Calculated values of distance to the site's neighbours, density of states near the Fermi level and change in volume per atom are given below for 7 point defects in crystals that contain tin. All were obtained with HSEsol in the unnamed code.

```
crystal        crystal structure                      defect  mean distance to neighbours (Å)  DOS within 0.4 eV of the Fermi level (states/eV per atom)  change in volume (%)
Ag2HgSnTe2Se2               Fmm2  Bi-doped, cell of 32 atoms                             2.90                                                       0.11                   1.5
Cu2AuPd6Sn3                 Pmmm                      25% Ga                             2.80                                                       0.32                   1.3
CoSn2                     I4/mcm  Rh-doped, cell of 24 atoms                             2.73                                                       0.31                   1.3
In3Au4Sn3                   P3m1  Ag-doped, cell of 30 atoms                             2.83                                                       0.31                   0.1
Ti5Sn3                  P6_3/mcm  Ge-doped, cell of 32 atoms                             2.79                                                       0.49                  -1.2
AuSn                   NiAs type                    12.5% Si                             2.62                                                       0.30                  -2.9
Sn                       diamond                    12.5% Fe                             2.65                                                       0.29                  -4.8
```

The change in volume per atom and the distance to the site's neighbours tend to rise together, with a larger change in volume per atom usually accompanied by a larger distance to the site's neighbours. An exception is seen for Rh-doped CoSn2 and Ag-doped In3Au4Sn3: Rh-doped CoSn2 has the larger change in volume per atom of the two (1.3 % against 0.1 %), yet its distance to the site's neighbours is smaller (2.73 Å against 2.83 Å). Values of the change in volume per atom range from -4.8 % for Sn with 12.5% Fe to 1.5 % for Bi-doped Ag2HgSnTe2Se2.